Calculated shear modulus and longitudinal speed of sound of crystals that contain molybdenum

The table lists the shear modulus and longitudinal speed of sound of 7 crystals that contain molybdenum, calculated with PET-OMAD-S in UPET 0.3.1.

```
crystal    structure  shear modulus (GPa)  longitudinal speed of sound (km/s)
MoO3       ReO3 type               115.15                                 9.2
WMo3Si8         Immm               161.43                                 7.6
Ti2RuMoN2       Imm2               112.89                                 7.1
TiRuMo2CN       Imm2               112.53                                 6.7
Hf2TiMoN4        R3m               111.02                                 6.0
TaWMoP3          P-6               114.42                                 5.9
HfMoSi          Ima2                88.27                                 5.3
```

On the whole, the shear modulus is higher where the longitudinal speed of sound is higher. TiRuMo2CN and TaWMoP3 go against this: TiRuMo2CN has the higher longitudinal speed of sound (6.7 km/s against 5.9 km/s), yet its shear modulus is lower (112.53 GPa against 114.42 GPa). The shear modulus ranges from 88.27 GPa for HfMoSi to 161.43 GPa for WMo3Si8. Not every crystal here need be one that can be made, since some exist only on paper, and the calculations do not settle this.